# Calculated values of ionisation energy and band gap for single layers

We calculated the ionisation energy and band gap of 10 single layers with LDA, running GPAW, and the values are set out in the table below. Before these calculations, the structures had been relaxed with a different method, PBE+D3(BJ).

| crystal | ionisation energy (eV) | band gap (eV) |
|---|---|---|
| MnBi2Te4 | 4.9 | 0.4 |
| Bi2Sb4Te9 | 5.0 | 0.8 |
| P | 5.1 | 0.6 |
| Bi2Sb4Te6Se3 | 5.1 | 0.7 |
| WSe2 | 5.3 | 1.6 |
| P2Se3 | 5.4 | 1.9 |
| GaTe | 5.6 | 1.5 |
| Hf3Se2S4 | 6.0 | 0.6 |
| Hf3TiS8 | 6.3 | 0.6 |
| HfSn2S6 | 6.7 | 0.8 |

No clear relation between the ionisation energy and the band gap appeared in this table.